Computed mean nearest-neighbour distance and band gap for crystals that contain rubidium

The table lists the mean nearest-neighbour distance and band gap of 6 crystals that contain rubidium. All values were calculated with PBEsol in VASP 6.6.1.

| crystal | structure | mean nearest-neighbour distance (Å) | band gap (eV) |
|---|---|---|---|
| Rb4Br3F | Pm-3m | 3.33 | 3.974 |
| Rb3ZnCl5 | I4/mcm | 2.71 | 4.252 |
| CsRb7O4 | P-43m | 2.91 | 1.462 |
| CsRbZrF6 | P-3m1 | 2.23 | 6.962 |
| CsRb3F4 | Pm-3m | 2.86 | 5.156 |
| RbYMg4Sb4 | P2/m | 2.91 | 0.263 |

The band gap tends to be smaller in crystals whose mean nearest-neighbour distance is larger. For Rb4Br3F and RbYMg4Sb4 the order is not as expected. Rb4Br3F has a larger mean nearest-neighbour distance (3.33 Å against 2.91 Å) and a larger band gap (3.974 eV against 0.263 eV).